# Point defects in crystals that contain aluminium: gap between filled and empty levels and maximum atomic spin moment

The table below gives the gap between filled and empty levels and maximum atomic spin moment of 7 point defects in crystals that contain aluminium, as calculated with r2SCAN+rVV10 in VASP 6.6.1. The crystal structures had previously been relaxed with PBE+D3(BJ), and these calculations were made on the relaxed structures.

```
crystal    crystal structure                                                                               defect  gap between filled and empty levels (eV)  max. spin moment of an atom (μB)
AlPS4                   P222                                            P vacancy (site 2 of 2), cell of 23 atoms                                      0.09                              0.12
CrAlCl2O2               Pmm2                                                                                25% N                                      0.14                              2.64
AlCl3                   C2/m  Cl vacancy (site 2 of 2), +2.4% biaxial strain in the (001) plane, cell of 31 atoms                                      1.53                              0.09
AlBN2                     Cm                                                           Hg-doped, cell of 36 atoms                                      0.18                              0.25
Al4TeSeS2               P3m1                  I-doped, +1.5% biaxial strain in the (0001) plane, cell of 32 atoms                                      0.35                              0.06
AlPSe2S2                 P-4                                                          P vacancy, cell of 23 atoms                                      0.00                              0.13
AlBPN                  P-6m2                                                    B-on-P antisite, cell of 48 atoms                                      0.00                              0.01
```

Averaged over the 3 crystals that contain phosphorus, the gap between filled and empty levels amounts to 0.03 eV. For the others, the average is 0.55 eV. Comparison of the gap between filled and empty levels with the maximum atomic spin moment reveals no consistent tendency in either direction.